Calculated elastic constant C11, Poisson's ratio and minimum optical phonon frequency for 9 crystals of two elements follow. Method: MACE-MPA-0, program: MACE.

| crystal | structure | C11 (GPa) | Poisson's ratio | min. optical phonon at Γ (cm⁻¹) |
|---|---|---|---|---|
| FeAu7 | Fm-3m | 140 | 0.424 | 28 |
| YSn3 | Cu3Au type | 73 | 0.364 | 63 |
| Mo3Sb2 | R-3m | 134 | 0.352 | 52 |
| Al2Mo | P6/mmm | 235 | 0.344 | −28 |
| Si9Sn5 | R3m | 113 | 0.330 | 31 |
| CoRu7 | P-6m2 | 620 | 0.251 | 67 |
| LuMg2 | cubic Laves | 69 | 0.251 | 49 |
| Si3Ge | P3m1 | 150 | 0.246 | 116 |
| TaAs2 | I4/mmm | 333 | 0.241 | 117 |

TaAs2 has the highest minimum optical phonon frequency, 117 cm⁻¹. Al2Mo has the lowest, −28 cm⁻¹. A higher minimum optical phonon frequency generally goes with a lower Poisson's ratio, though not in every case. YSn3 and Si9Sn5 break the pattern. Minimum optical phonon frequency: 63 cm⁻¹ for YSn3, 31 cm⁻¹ for Si9Sn5. Poisson's ratio: 0.364 for YSn3, 0.330 for Si9Sn5, so the Poisson's ratio of YSn3 is higher. Read a negative number in the phonon table as an imaginary frequency. A mode of this kind shows that the structure is not stable in this arrangement.